Crystals of two elements: mean nearest-neighbour distance, minimum optical phonon frequency and density of states near the Fermi level

The mean nearest-neighbour distance, minimum optical phonon frequency and density of states near the Fermi level shown here for 10 crystals of two elements were not measured but calculated, with vdW-DF3-opt2 as implemented in Quantum ESPRESSO. The column for the mean atomic mass was determined by the formula of each compound, not by the calculations.

```
crystal	mean nearest-neighbour distance (Å)	mean atomic mass (u)	min. optical phonon at Γ (cm⁻¹)	DOS within 0.2 eV of the Fermi level (states/eV per atom)
VGa (Cmcm)	2.52	60.3	14.2	0.59
TiS2 (rutile)	2.36	37.3	41.7	0.13
Ag3Hg (Cu3Au type)	2.95	131.1	82.2	0.28
Zr3C2 (P-3m1)	2.28	59.5	122.7	0.51
MgB2 (P6/mmm)	2.01	15.3	334.9	0.23
TaAl3 (I4/mmm)	2.73	65.5	158.8	0.17
MoB (Cmcm)	2.08	53.4	197.9	0.45
AlB2 (P6/mmm)	1.95	16.2	281.7	0.13
NbN (WC type)	2.23	53.5	517.9	0.12
InAg3 (Cu3Au type)	2.96	109.6	90.8	0.31
```

On the whole, the minimum optical phonon frequency decreased as the mean nearest-neighbour distance increased, so that crystals with a larger mean nearest-neighbour distance mostly had a lower minimum optical phonon frequency. An exception to this tendency was InAg3: its mean nearest-neighbour distance was larger than that of VGa (2.96 Å against 2.52 Å), yet its minimum optical phonon frequency was higher (90.8 cm⁻¹ against 14.2 cm⁻¹).